HSE06+D3 calculations in VASP 6.6.1 gave the band gap and mean nearest-neighbour distance listed here for 14 crystals that contain selenium. Mean atomic mass is fixed by the formula and is not a result of the calculations.

```
crystal,structure,band gap (eV),mean atomic mass (u),mean nearest-neighbour distance (Å)
MgSe,rock salt,2.7,51.6,2.71
In8Se5S3,Cm,1.4,88.1,2.57
ZrHf3Se12,Cm,1.1,98.4,2.52
InSe,P-6m2,1.2,96.9,2.64
P8Se11S,P1,2.8,57.4,2.25
Bi2Te2Se,R-3m,0.6,150.4,3.04
Mo4Se7S,R3m,1.5,80.7,2.46
BiSbTe2Se,P2/m,0.5,133.0,2.98
ZrSe2,CdI2 type,1.0,83.1,2.68
H4SeCN2,Pnma,4.2,15.4,1.16
SbSe2,C2/m,1.3,93.2,2.50
ZrSeS,P1,1.4,67.4,2.59
Ga2SeS,Cm,2.1,62.6,2.38
Bi2TeSeS,C2/m,0.8,131.3,2.89
```

Bi2Te2Se tops the table in mean nearest-neighbour distance with 3.04 Å, while H4SeCN2 is at the bottom with 1.16 Å. Where the mean nearest-neighbour distance is larger, the band gap is usually smaller. Compare MgSe and ZrHf3Se12: the mean nearest-neighbour distance of MgSe is larger (2.71 Å against 2.52 Å), but its band gap is larger (2.7 eV against 1.1 eV). With 2.71 Å and 2.68 Å, MgSe and ZrSe2 are close in mean nearest-neighbour distance, while their band gap is clearly apart (2.7 eV and 1.0 eV).